## Table of minimum direct gap and energy above the bulk for sheets that contain bromine

All values in the table below are results of calculations with PBE+D3(BJ) in VASP 6.6.1. They give the minimum direct gap and energy above the bulk of 11 sheets that contain bromine.

| crystal | form | minimum direct gap (eV) | energy above the bulk (J/m²) |
|---|---|---|---|
| YBr3 | 3 layers | 3.748 | 0.18 |
| LiBiBr4 | single layer | 2.740 | 0.20 |
| CaCdBr4 | 2 layers | 3.293 | 0.20 |
| MgBr2 | 2 layers | 4.689 | 0.22 |
| ZnGeBr6 | 5 layers | 1.319 | 0.22 |
| Zr2BrN2Cl | single layer | 2.096 | 0.30 |
| AuBr | 5 layers | 1.552 | 0.31 |
| Hf2BrN2Cl | 2 layers | 2.197 | 0.31 |
| Ti2BrN2F | 2 layers | 0.188 | 0.34 |
| PtPBr | 5 layers | 1.181 | 0.40 |
| Pt2PBr | 2 layers | 0.736 | 0.54 |

Crystals with a higher energy above the bulk tend to have a smaller minimum direct gap. An exception is Hf2BrN2Cl compared with ZnGeBr6. Although Hf2BrN2Cl has the higher energy above the bulk, 0.31 J/m² against 0.22 J/m², its minimum direct gap of 2.197 eV is larger than the 1.319 eV of ZnGeBr6.